For 19 point defects in crystals that contain silicon, the table gives the distance to the site's neighbours and change in volume per atom, all calculated in UPET 0.3.1 at the PET-MAD-S 1.6+D3(BJ) level.

| crystal | crystal structure | defect | mean distance to neighbours (Å) | change in volume (%) |
|---|---|---|---|---|
| Si4Ge5Sn | I-4 | 8.33% B | 2.13 | −2.809 |
| Si4SnC5 | P3m1 | N-doped, cell of 40 atoms | 1.94 | −0.535 |
| Si3GeC2 | C2 | 25% As | 2.31 | −0.404 |
| Si3Ge6SnPb2 | P31m | Sb-doped, cell of 36 atoms | 2.63 | −0.269 |
| SiGe2 | F222 | 5% As, −1% biaxial strain in the (110) plane | 2.43 | 0.050 |
| InSiTe3 | P-31m | Sn-doped, cell of 30 atoms | 3.05 | 0.128 |
| Ca3SiO | Imma | 8.33% In | 2.63 | 0.130 |
| Co4Si3Ge | R3 | 6.25% Ni | 2.53 | 0.206 |
| Si3Ge3N8 | Pm | 12.5% O | 1.85 | 0.517 |
| SiGe5N8 | Pm | 12.5% O | 1.87 | 0.631 |
| RuSi | P2_13 | 12.5% Re | 2.69 | 0.747 |
| TiSi2GeO8 | Pm | Ga-doped, cell of 48 atoms | 1.93 | 0.805 |
| HfTiSi2C4 | P3m1 | Ga-doped, cell of 32 atoms | 2.06 | 0.992 |
| SiS2 | CdI2 type | Br-doped, cell of 54 atoms | 2.63 | 1.134 |
| SnSiO4 | Cmmm | 6.25% F, +1% biaxial strain in the (001) plane | 1.98 | 1.390 |
| SiC | P6_3mc | B-doped, cell of 32 atoms | 1.91 | 1.400 |
| SiPbC2 | P3m1 | 16.7% Ga | 2.06 | 1.725 |
| Ti2Si3C5 | R3m | 25% In | 2.17 | 2.481 |
| Si5Ge2SnC4 | R3 | Sb-doped, cell of 24 atoms | 2.47 | 2.578 |

Among these, Sb-doped Si5Ge2SnC4 has the largest change in volume per atom (2.578 %) and Si4Ge5Sn with 8.33% B has the smallest change in volume per atom (−2.809 %). The change in volume per atom doesn't follow the distance to the site's neighbours in any obvious pattern across this table. Si4Ge5Sn with 8.33% B and Ti2Si3C5 with 25% In nearly match in distance to the site's neighbours (2.13 Å and 2.17 Å), while their values of change in volume per atom, −2.809 % and 2.481 %, are clearly apart.